A worked example: maximum gap near the Fermi level and change in volume per atom in point defects in crystals that contain hafnium

Here we look at 17 point defects in crystals that contain hafnium. For each one, the maximum gap near the Fermi level and change in volume per atom were computed with PBEsol, using VASP 6.6.1, and the results are collected in the table.

| crystal | crystal structure | defect | max. gap near the Fermi level (eV) | change in volume (%) |
|---|---|---|---|---|
| ZrHf3O8 | Pmm2 | In-doped, cell of 24 atoms | 3.95 | 1.676 |
| HfGeSn2N4 | Cm | 25% Sb | 1.10 | −1.147 |
| Zr3HfO8 | Amm2 | 12.5% N | 1.74 | 2.541 |
| HfSiC2 | P3m1 | 8.33% P | 0.99 | 3.938 |
| HfTiSn2S8 | C2/m | 12.5% N | 0.44 | −6.021 |
| Hf2NiPtGe2 | R3m | Ga-doped, cell of 24 atoms | 0.67 | 0.162 |
| Zr3HfS8 | Pm | Y-doped, cell of 24 atoms | 0.93 | 1.554 |
| Sr2ZrHfO6 | I4/m | Y-doped, cell of 30 atoms | 4.05 | −1.073 |
| ZrHfO4 | P2_1 | 6.25% N | 2.43 | 0.420 |
| ZrHfGe2O8 | I-4m2 | Sb-doped, cell of 36 atoms | 2.53 | 2.608 |
| HfTiO4 | Pmn2_1 | Cl-doped, cell of 24 atoms | 3.00 | −1.937 |
| HfSO | P2_13 | P-doped, cell of 24 atoms | 1.91 | 0.269 |
| HfCdB2O6 | R-3 | Ag-doped, cell of 40 atoms | 3.22 | −0.230 |
| HfSiO4 | F-43m | Al-doped, cell of 24 atoms | 4.78 | −4.263 |
| ZrHfSi2O8 | I-4m2 | Ti-doped, cell of 36 atoms | 4.19 | 2.031 |
| HfO2 | P4_2/nmc | 12.5% Si, +3% biaxial strain in the (001) plane | 3.77 | −3.158 |
| SrHf2PbO6 | I-42m | Sc-doped, cell of 40 atoms | 3.36 | −0.439 |

Knowing the change in volume per atom of a crystal in this table tells you little about its maximum gap near the Fermi level. Splitting the table helps here. Crystals that contain zirconium, 7 in all, average 1.394 % in change in volume per atom, and the rest average −1.283 %.